Crystals of three elements: Poisson's ratio and linear thermal expansion coefficient at 300 K

This table gives calculated values of the Poisson's ratio and linear thermal expansion coefficient at 300 K for 9 crystals of three elements, with every calculation done in VASP at the PBEsol level.

```
crystal   structure  Poisson's ratio  linear thermal expansion at 300 K (×10⁻⁶/K)
Cs2RbCl3      P-3m1            0.266                                        51.29
MgPb2Se3      P-3m1            0.285                                        17.85
CaPb3S4       Pm-3m            0.270                                        16.81
Ba4TeS3       Pm-3m            0.262                                        15.76
LiAl2Ir     Heusler            0.298                                        10.18
CaRh2Si2     I4/mmm            0.246                                         8.38
TiSiN2         R-3m            0.164                                         6.05
In4As3P       P-43m            0.297                                         5.02
YTaO4      I4_1/amd            0.359                                         3.35
```

The Poisson's ratio ranges from 0.164 for TiSiN2, which has the lowest Poisson's ratio, up to 0.359 for YTaO4, which has the highest Poisson's ratio. The Poisson's ratio does not follow the linear thermal expansion coefficient at 300 K in any obvious pattern across this set of crystals.